Crystals of space group R3m: net spin moment per atom and formation energy

We ran PBEsol calculations in VASP 6.6.1 for 6 crystals of space group R3m. The table shows the resulting net spin moment per atom and formation energy. The mean atomic mass follows directly from each formula.

| crystal | net moment per atom (μB) | formation energy (eV/atom) | mean atomic mass (u) |
|---|---|---|---|
| KVTe2 | 0.50 | −0.54 | 86.31 |
| Fe2Co2Ni | 1.75 | 0.05 | 57.65 |
| GdGa3B3 | 0.97 | 0.16 | 56.98 |
| PrYO2F2 | 0.33 | −3.86 | 49.97 |
| MgCd2CoO4 | 0.38 | −1.28 | 46.51 |
| SrCaRh3O8 | 0.04 | −1.58 | 43.42 |

On the whole, the formation energy is higher in crystals whose net spin moment per atom is larger. Compare Fe2Co2Ni (net spin moment per atom 1.75 μB, formation energy 0.05 eV/atom) with GdGa3B3 (net spin moment per atom 0.97 μB, formation energy 0.16 eV/atom). Here the crystal with the larger net spin moment per atom has the lower formation energy. Of all entries, GdGa3B3 has the highest formation energy, 0.16 eV/atom. PrYO2F2 has the lowest one, −3.86 eV/atom. The 3 crystals that contain oxygen have a mean formation energy of −2.24 eV/atom. The others average −0.11 eV/atom.